## Effective hole mass, effective electron mass and band gap for a set of crystals that contain zinc

Below are calculated values of effective hole mass, effective electron mass and band gap for 8 crystals that contain zinc. The calculations used r2SCAN in VASP. The geometries used here come from an earlier relaxation with PBEsol. The mean atomic mass needs no calculation. The formula fixes it.

```
crystal	structure	mean atomic mass (u)	hole mass (mₑ)	electron mass (mₑ)	band gap (eV)
ZnGeBi2O6	R3	65.20	1.758	0.7	3.495
ZnH2SO5	P-1	19.94	1.927	0.5	5.186
Zn2SiGeN4	Pc	35.94	1.062	0.3	3.197
ZnSiN2	P3m1	30.37	0.728	0.3	1.130
Mg2ZnCdS3O	Pm	42.32	0.707	0.3	1.804
Mg2ZnCdS2O2	Pm	40.31	0.698	0.2	1.864
MgZn2Se2S	Cmc2_1	57.51	0.465	0.2	2.696
ZnSe	wurtzite	72.18	0.335	0.1	2.007
```

The effective electron mass is largest for ZnGeBi2O6, with 0.7 mₑ. It is smallest for ZnSe, with 0.1 mₑ. A larger effective hole mass usually goes with a larger effective electron mass here. This is a tendency, not a strict rule. Compare ZnH2SO5 with ZnGeBi2O6. The effective hole mass of ZnH2SO5 is larger, at 1.927 mₑ versus 1.758 mₑ. Its effective electron mass, at 0.5 mₑ versus 0.7 mₑ, is smaller all the same. Split the table into the 4 crystals that contain oxygen and the rest. The mean effective electron mass is 0.4 mₑ for the first group and 0.2 mₑ for the second.